## Computed values of mean nearest-neighbour distance and surface energy: films with (100) faces

This table contains calculated mean nearest-neighbour distance and surface energy for 12 films with (100) faces. Method: MACE-MPA-0+D3(BJ). Program: MACE 0.3.16.

```
crystal         crystal structure    film  mean nearest-neighbour distance (Å)  surface energy (J/m²)
Mg2Ge3O8(100)                C2/m   4.9 Å                               1.8944                    1.3
Sr2ZrTiO6(100)               I4/m   5.7 Å                               2.0201                    1.1
Sr2TaGaO6(100)               I4/m   5.5 Å                               1.9991                    1.2
Ti2O3(100)                   Pnma   7.8 Å                               1.9947                    1.2
Ca2PtO4(100)                 Pbam  14.3 Å                               2.1178                    2.0
K2HgO2(100)                I4/mmm   5.8 Å                               2.2036                    0.6
SnO2(100)                  rutile  12.1 Å                               2.0560                    1.5
GeSnO4(100)                  Cmmm  13.1 Å                               1.9181                    1.3
NbSi2BiO8(100)              I-4m2   6.9 Å                               1.7359                    0.7
SnSiO4(100)               P-42_1m   6.8 Å                               1.7270                    1.3
SrTiO3(100)                I4/mcm   5.6 Å                               1.9704                    1.2
ZrSiSe(100)                P4/nmm  12.6 Å                               2.6477                    1.9
```

The mean nearest-neighbour distance is largest for ZrSiSe(100) (2.6477 Å) and smallest for SnSiO4(100) (1.7270 Å). The data give no consistent trend of surface energy with mean nearest-neighbour distance. For NbSi2BiO8(100) and SnSiO4(100), the mean nearest-neighbour distance is 1.7359 Å and 1.7270 Å respectively, nearly the same, whereas the surface energy is 0.7 J/m² and 1.3 J/m².